Here we look at 12 crystals that contain platinum. For each of them the table gives the formation energy and volume per atom, calculated with r2SCAN+rVV10 in VASP 6.6.1.

| crystal | formation energy (eV/atom) | volume per atom (Å³) |
|---|---|---|
| HfPtSe4 (P-3m1) | −0.999 | 23.57 |
| Pd3PtS4 (Fmmm) | −0.520 | 18.59 |
| YPt3 (Cu3Au type) | −1.073 | 17.06 |
| AgPt2IrMo4 (Pmm2) | −0.106 | 15.17 |
| Ti2Al3PtRu4 (R3m) | −0.943 | 13.81 |
| TiPtS4 (P2/m) | −0.973 | 19.28 |
| FePt (CsCl type) | −0.175 | 14.08 |
| PtTeSe (P-3m1) | −0.406 | 23.06 |
| Na4PtRuSb4 (C2/m) | −0.318 | 24.84 |
| TaPtSe4 (P2/m) | −0.564 | 22.91 |
| PtO2 (CdI2 type) | −0.622 | 11.38 |
| MnPt3 (Cu3Au type) | −0.522 | 14.85 |

The formation energy of AgPt2IrMo4, −0.106 eV/atom, is the highest in the table, while that of YPt3, −1.073 eV/atom, is the lowest. For these crystals the formation energy does not follow the volume per atom in any clear way. The volume per atom is almost the same for Ti2Al3PtRu4 and FePt, at 13.81 Å³ and 14.08 Å³. Their formation energies, −0.943 eV/atom and −0.175 eV/atom, differ clearly.